Listed below are 8 crystals that contain hafnium together with their elastic constant C13, elastic constant C33, Debye temperature and elastic constant C11, as calculated in MACE at the MACE-MPA-0 level.

```
crystal,structure,C13 (GPa),C33 (GPa),elastic Debye temperature (K),C11 (GPa)
ZrHfNb2N4,P3m1,206,539,637,560
HfIr,P4/mmm,184,284,195,184
HfCr2N3,I4/mmm,134,159,409,358
HfVNi6,P-6m2,123,326,414,309
Hf4Ru2BN,P-3m1,105,300,277,200
HfSnO3,R3m,78,165,359,229
HfTi3Al2C2,P3m1,73,230,520,256
HfMnCu2S4,I-42m,63,86,235,86
```

As a general trend, a crystal with a higher elastic constant C11 tends to have a higher Debye temperature too. The trend does not hold for HfCr2N3 and HfTi3Al2C2. Although the elastic constant C11 of HfCr2N3 is higher (358 GPa against 256 GPa), its Debye temperature of 409 K is lower than the 520 K of HfTi3Al2C2. The Debye temperature ranges from 195 K for HfIr up to 637 K for ZrHfNb2N4.